## Density, mean nearest-neighbour distance and Fermi velocity of crystals of three elements

We calculated the density, mean nearest-neighbour distance and Fermi velocity of 6 crystals of three elements with PBE. The calculations used VASP. The table gives the results.

<table>
<tr><th>crystal</th><th>structure</th><th>density (g/cm³)</th><th>mean nearest-neighbour distance (Å)</th><th>mean Fermi velocity (×10⁵ m/s)</th></tr>
<tr><td>Co2NiIr</td><td>P4/mmm</td><td>12.8</td><td>2.523</td><td>2.55</td></tr>
<tr><td>NiCu2Pt</td><td>C2/m</td><td>12.5</td><td>2.563</td><td>4.63</td></tr>
<tr><td>Zn2AgAu</td><td>Heusler</td><td>11.2</td><td>2.755</td><td>14.12</td></tr>
<tr><td>In2NiSn</td><td>P3m1</td><td>7.4</td><td>2.823</td><td>6.90</td></tr>
<tr><td>ZnCdTe2</td><td>P4/mmm</td><td>6.7</td><td>2.986</td><td>4.92</td></tr>
<tr><td>CdRuP2</td><td>R3m</td><td>5.4</td><td>2.325</td><td>3.52</td></tr>
</table>

A trend links the two properties. When the mean nearest-neighbour distance is larger, the Fermi velocity is usually higher as well. An exception is ZnCdTe2. Its mean nearest-neighbour distance of 2.986 Å is larger than the 2.755 Å of Zn2AgAu. Its Fermi velocity of 4.92 ×10⁵ m/s is lower than the 14.12 ×10⁵ m/s of Zn2AgAu. The largest mean nearest-neighbour distance in the table belongs to ZnCdTe2 (2.986 Å). The smallest mean nearest-neighbour distance belongs to CdRuP2 (2.325 Å).